### Substitution energy, change in volume per atom and distance to the site's neighbours of tin-doped crystals

The substitution energy, change in volume per atom and distance to the site's neighbours given here for 6 tin-doped crystals came from PET-OMAD-S calculations run in UPET 0.3.1.

```
crystal       crystal structure                                                                defect  substitution energy (eV)  change in volume (%)  mean distance to neighbours (Å)
Sb                         R-3m  Sn-doped, +1.5% biaxial strain in the (0001) plane, cell of 32 atoms                     -0.03                 -0.12                           3.1186
BaGa2                    P4/nmm                                            Sn-doped, cell of 24 atoms                     -0.26                  1.78                           2.8782
Ga                         Cmce                                            Sn-doped, cell of 32 atoms                      0.25                  1.85                           2.8262
Nb4FeSi                  P4/mcc                                            Sn-doped, cell of 24 atoms                      1.99                  2.90                           2.7619
AlGaIn2SbAs3               Pmm2                                            Sn-doped, cell of 32 atoms                      0.36                  0.19                           2.6747
BaZrO3         cubic perovskite                                            Sn-doped, cell of 40 atoms                      5.16                 -0.55                           2.0820
```

Of all entries, Sn-doped BaZrO3 had the highest substitution energy, at 5.16 eV, and Sn-doped BaGa2 the lowest, at -0.26 eV. A larger distance to the site's neighbours tended to go with a lower substitution energy in this table. An example that did not follow was Sn-doped Sb against Sn-doped BaGa2. The distance to the site's neighbours was 3.1186 Å for Sn-doped Sb and 2.8782 Å for Sn-doped BaGa2, yet the substitution energy of Sn-doped Sb (-0.03 eV) was higher than that of Sn-doped BaGa2 (-0.26 eV). The 3 crystals that contain gallium had a mean substitution energy of 0.12 eV, the others one of 2.37 eV.